Each row gives outward shift of the neighbours, gap between filled and empty levels and maximum shift of a host atom for one of 20 oxygen vacancies in crystals that contain oxygen. The numbers were calculated with PBE, using VASP 6.6.1.

| crystal | crystal structure | defect | mean outward shift of neighbours (Å) | gap between filled and empty levels (eV) | max. shift of a host atom (Å) |
|---|---|---|---|---|---|
| SiO2 | P6_322 | O vacancy (site 1 of 2), cell of 35 atoms | -0.32 | 5.292 | 0.63 |
| AlGaO3 | R32 | O vacancy (site 2 of 2), cell of 39 atoms | -0.10 | 3.080 | 0.34 |
| Li6ZnO4 | P4_2/nmc | O vacancy, cell of 43 atoms | 0.05 | 2.569 | 0.40 |
| TiSi2O6 | C222 | O vacancy (next to 1 Si and 1 Ti), cell of 35 atoms | -0.26 | 2.497 | 0.34 |
| MgZnO2 | Pmc2_1 | O vacancy (site 1 of 2), cell of 31 atoms | -0.11 | 2.166 | 0.29 |
| AlGa2InO6 | Cm | O vacancy (next to 1 Ga), cell of 29 atoms | -0.27 | 2.164 | 0.27 |
| YTaSi2O8 | I-4m2 | O vacancy (site 1 of 2), cell of 35 atoms | -0.16 | 1.778 | 0.17 |
| HfGeSn2O8 | Imm2 | O vacancy (site 2 of 4), cell of 35 atoms | -0.04 | 1.258 | 0.38 |
| MgZn3O4 | R3m | O vacancy (site 1 of 4), cell of 31 atoms | -0.16 | 1.250 | 0.24 |
| Ta2O5 | C2/m | O vacancy (site 2 of 3), cell of 27 atoms | -0.18 | 1.229 | 0.25 |
| LaYTa2O8 | P2 | O vacancy (site 4 of 4), cell of 23 atoms | -0.03 | 1.022 | 0.16 |
| NaLiTaNbO6 | C2 | O vacancy (site 2 of 3), cell of 29 atoms | 0.04 | 0.984 | 0.21 |
| Ta2Cd2O7 | Fd-3m | O vacancy (4-fold site), cell of 43 atoms | -0.01 | 0.933 | 0.02 |
| HfTiPb2O6 | P4mm | O vacancy (next to 1 Hf and 1 Ti), cell of 29 atoms | 0.14 | 0.848 | 0.25 |
| Mg5ZnO6 | P-6m2 | O vacancy (site 1 of 4), cell of 35 atoms | 0.02 | 0.664 | 0.06 |
| LaCuTeO | P4/nmm | O vacancy, cell of 31 atoms | 0.08 | 0.485 | 0.08 |
| Li2TaNbO6 | R3 | O vacancy (site 1 of 2), cell of 39 atoms | 0.06 | 0.428 | 0.15 |
| Zr2HfTiO8 | Cmm2 | O vacancy (site 4 of 4), cell of 23 atoms | -0.05 | 0.282 | 0.19 |
| Sr2PdO3 | Immm | O vacancy (next to 1 Pd), +3.6% biaxial strain in the (001) plane, cell of 29 atoms | -0.25 | 0.176 | 0.25 |
| SrTiO3 | cubic perovskite | O vacancy, cell of 39 atoms | 0.08 | 0.000 | 0.11 |

The O vacancy in SiO2 has the largest gap between filled and empty levels here (5.292 eV). The O vacancy in SrTiO3 has the smallest (0.000 eV). Crystals with a larger gap between filled and empty levels mostly have a larger maximum shift of a host atom as well.

The tendency does not hold for the O vacancy in LaYTa2O8 compared with the O vacancy in Sr2PdO3. The O vacancy in LaYTa2O8 has the larger gap between filled and empty levels, 1.022 eV against 0.176 eV. Its maximum shift of a host atom of 0.16 Å is still smaller than the 0.25 Å of the O vacancy in Sr2PdO3. Likewise, the O vacancy in YTaSi2O8 and the O vacancy in HfTiPb2O6 do not follow the tendency. The gap between filled and empty levels is larger for the O vacancy in YTaSi2O8 (1.778 eV) than for the O vacancy in HfTiPb2O6 (0.848 eV). The maximum shift of a host atom of the O vacancy in YTaSi2O8 is nonetheless smaller (0.17 Å vs. 0.25 Å). Among the entries, 3 contain silicon. Their gap between filled and empty levels averages 3.189 eV, while the other crystals average 1.149 eV.